The table lists the volume per atom, density of states near the Fermi level and lattice parameter c of 8 crystals of space group Pmn2_1, calculated with LDA in Quantum ESPRESSO 7.5.

```
crystal  volume per atom (Å³)  DOS within 0.2 eV of the Fermi level (states/eV per atom)   c (Å)
ZrTiN                  13.579                                                       0.52  5.0972
PdPtSi2                14.443                                                       0.23  5.9402
ZrVSi2                 14.726                                                       0.66  5.0227
Pt2SiGe                15.202                                                       0.23  5.9368
PtIrGe2                15.370                                                       0.15  6.1410
Pd2GeSn                16.948                                                       0.24  6.2305
LaTiSi2                18.748                                                       0.66  5.2870
BaZrGe2                22.890                                                       0.61  5.4748
```

- Where the density of states near the Fermi level is higher, the lattice parameter c is mostly smaller.
- A counterexample is Pd2GeSn, whose density of states near the Fermi level of 0.24 states/eV per atom is higher than the 0.23 states/eV per atom of PdPtSi2, while its lattice parameter c, 6.2305 Å, is larger than the 5.9402 Å found for PdPtSi2.
- Among the crystals, 3 contain platinum. Their mean density of states near the Fermi level is 0.20 states/eV per atom, that of the others 0.54 states/eV per atom.

LDA usually gives volumes slightly smaller than measured, and so densities slightly too high.